Comparing formation energy and maximum atomic spin moment in crystals that contain germanium

Using VASP with PBEsol, the formation energy and maximum atomic spin moment were calculated for 8 crystals that contain germanium. The table below shows what came out. The mean atomic mass is not a result of the calculations. It follows directly from the chemical formula.

| crystal | structure | mean atomic mass (u) | formation energy (eV/atom) | max. spin moment of an atom (μB) |
|---|---|---|---|---|
| TaMnGe4 | C2/m | 88 | -0.12 | 1.44 |
| GaCo3Ge2 | P6/mmm | 65 | -0.31 | 0.21 |
| ZrFe6Ge6 | P6/mmm | 66 | -0.35 | 1.37 |
| Ta4Co7Ge6 | Im-3m | 92 | -0.36 | 0.58 |
| YNb3Mn3Ge6 | P6mm | 74 | -0.37 | 2.08 |
| Ti3Co2PdGe3 | Amm2 | 65 | -0.68 | 0.22 |
| Mg2Cu2SiGeO8 | Imm2 | 29 | -1.95 | 0.60 |
| Sr2CrGeO6 | P-3m1 | 40 | -2.29 | 1.89 |

It is natural to ask whether the maximum atomic spin moment and the formation energy are linked. For the crystals in this table, there is no clear sign that they are. Among these crystals, the maximum atomic spin moment is largest for YNb3Mn3Ge6, where it reaches 2.08 μB. It is smallest for GaCo3Ge2, at 0.21 μB. Taking the mean maximum atomic spin moment over the 3 crystals that contain cobalt gives 0.34 μB. For the remaining crystals, the mean is 1.48 μB.